### Crystals that contain oxygen compared by elastic constant C33, elastic constant C12, heat capacity at 300 K and transverse speed of sound

Using UPET with PET-OMAD-S, elastic constant C33, elastic constant C12, heat capacity at 300 K and transverse speed of sound were calculated for 9 crystals that contain oxygen. The table gives the results.

| crystal | structure | C33 (GPa) | C12 (GPa) | isobaric heat capacity at 300 K (J/(K·mol of atoms)) | transverse speed of sound (km/s) |
|---|---|---|---|---|---|
| MgO | wurtzite | 111.00 | 106.2 | 18.4 | 3.84 |
| MgZnGe2O6 | R3 | 262.66 | 144.7 | 18.5 | 3.75 |
| InAsO4 | I4_1/a | 161.40 | 138.4 | 18.8 | 2.81 |
| ZnGeO3 | R-3 | 253.91 | 155.4 | 18.9 | 2.93 |
| KTcO4 | I4_1/a | 34.93 | 15.9 | 20.4 | 1.80 |
| ZrCdO3 | R-3 | 172.22 | 160.4 | 20.6 | 2.64 |
| LuOF | R-3m | 175.03 | 12.7 | 21.7 | 3.28 |
| Ba2SnO4 | I4/mmm | 193.48 | 49.9 | 21.9 | 2.79 |
| Ag2O | CdI2 type | 215.04 | 85.3 | 23.7 | 1.85 |

A higher transverse speed of sound tends to come with a lower heat capacity at 300 K in this set. Compare Ba2SnO4 with KTcO4. The transverse speed of sound of Ba2SnO4 is 2.79 km/s, that of KTcO4 1.80 km/s, and yet the heat capacity at 300 K of Ba2SnO4 (21.9 J/(K·mol of atoms)) is higher than that of KTcO4 (20.4 J/(K·mol of atoms)). Here too the tendency breaks down. With 3.28 km/s, LuOF has a higher transverse speed of sound than InAsO4 (2.81 km/s). Its heat capacity at 300 K of 21.7 J/(K·mol of atoms) is nonetheless higher than the 18.8 J/(K·mol of atoms) found for InAsO4. At 3.84 km/s, the transverse speed of sound of MgO is the highest in the set, while KTcO4 sits at the bottom with 1.80 km/s.